Listed here are 12 crystals that contain iron with their density, formation energy, maximum atomic spin moment and mean nearest-neighbour distance. The values were calculated with PBEsol, using GPAW 26.7.0.

| crystal | density (g/cm³) | formation energy (eV/atom) | max. spin moment of an atom (μB) | mean nearest-neighbour distance (Å) |
|---|---|---|---|---|
| FeNiPdPt (Pmmm) | 13.2 | -0.1244 | 3.09 | 2.6260 |
| Fe2Ni2CuPt3 (Pmmm) | 14.2 | -0.1185 | 3.00 | 2.6012 |
| FeNiPt2 (P2/m) | 15.7 | -0.0976 | 2.95 | 2.6237 |
| Fe4Co3Pd (P4/mmm) | 9.0 | -0.0134 | 2.82 | 2.4512 |
| Fe9Ni2Pt (P4/mmm) | 9.7 | 0.0233 | 2.67 | 2.4545 |
| Fe2CoPt (I4/mmm) | 12.4 | -0.0689 | 2.65 | 2.5840 |
| KFeTe2 (C2/c) | 4.8 | -0.4190 | 2.64 | 2.7478 |
| Fe8Ni3Pt (P-3m1) | 9.7 | 0.0826 | 2.62 | 2.5009 |
| FeCo4 (C2/m) | 9.1 | 0.0298 | 2.46 | 2.4421 |
| GaFe2Ir (Heusler) | 12.2 | 0.0045 | 2.20 | 2.5455 |
| Fe2SiGe3 (Fmm2) | 7.4 | -0.2127 | 1.19 | 2.4622 |
| RbFeS2 (C2/c) | 3.5 | -0.7918 | 0.69 | 2.4282 |

- There is a general tendency for the density to be higher in crystals with a larger maximum atomic spin moment.
- Compared with GaFe2Ir, Fe4Co3Pd has the larger maximum atomic spin moment (2.82 μB against 2.20 μB) and yet the lower density (9.0 g/cm³ against 12.2 g/cm³).
- Of the crystals listed, FeNiPt2 has the highest density, at 15.7 g/cm³, and RbFeS2 the lowest, at 3.5 g/cm³.